# Band gaps in crystals that contain tantalum

The band gaps of 11 crystals that contain tantalum were calculated with PBE in GPAW with local orbitals and are tabulated below. The mean atomic mass follows directly from the composition and is not a result of the calculations.

```
crystal,structure,band gap (eV),mean atomic mass (u)
Ta3VO10,Pm,0.9,53.8
TaSbO5,I4mm,1.6,54.7
Sr2TaSnO6,P4/mmm,0.0,57.1
TaInS2O2,Cmmm,0.0,65.3
ScTaPb2O6,Amm2,2.8,73.6
TaBiO4,P-4m2,1.0,75.7
TaNbCo4,F-43m,0.0,84.9
TaPb2BiO6,Amm2,1.9,90.0
Ta2NbGe6,C222,0.0,99.0
Ta5P6,P6_3/mcm,0.0,99.1
TaNbTl6Se8,P-43m,2.1,133.2
```

Across the table, band gap does not follow mean atomic mass in any evident way.